The table below lists the density, volume per atom and formation energy of 8 crystals that contain copper, calculated with r2SCAN in VASP 6.6.1. The mean atomic mass follows from the formula, so it is not a calculated result.

| crystal | structure | density (g/cm³) | volume per atom (Å³) | mean atomic mass (u) | formation energy (eV/atom) |
|---|---|---|---|---|---|
| AlCu3 | Pmmn | 7.49 | 12.05 | 54.4 | -0.201 |
| ScTi2CuO6 | I-42m | 4.74 | 10.51 | 30.0 | -2.826 |
| GaCuHg2Se3S | Cc | 6.80 | 24.51 | 100.4 | -0.405 |
| CdCu4HgSn2Te8 | Amm2 | 6.26 | 30.29 | 114.1 | -0.235 |
| Na2Co4CuAgO8 | P-1 | 6.33 | 9.52 | 36.3 | -1.232 |
| Cu2PbO2 | C2/c | 8.07 | 15.07 | 73.3 | -0.820 |
| Cu3AgP4Se4 | Pm | 5.07 | 20.15 | 61.5 | -0.151 |
| Lu4Zn2CuIr | R-3m | 11.42 | 19.74 | 135.8 | -0.557 |

Where the volume per atom is larger, the mean atomic mass is mostly higher as well. GaCuHg2Se3S goes against this trend. Its volume per atom is larger than that of Lu4Zn2CuIr, 24.51 Å³ against 19.74 Å³. Yet its mean atomic mass is lower, 100.4 u against 135.8 u. For the 3 crystals in the table that contain oxygen, the mean volume per atom comes to 11.70 Å³. The remaining crystals have a mean of 21.35 Å³. Of all entries, Na2Co4CuAgO8 has the smallest volume per atom at 9.52 Å³, and CdCu4HgSn2Te8 the largest at 30.29 Å³.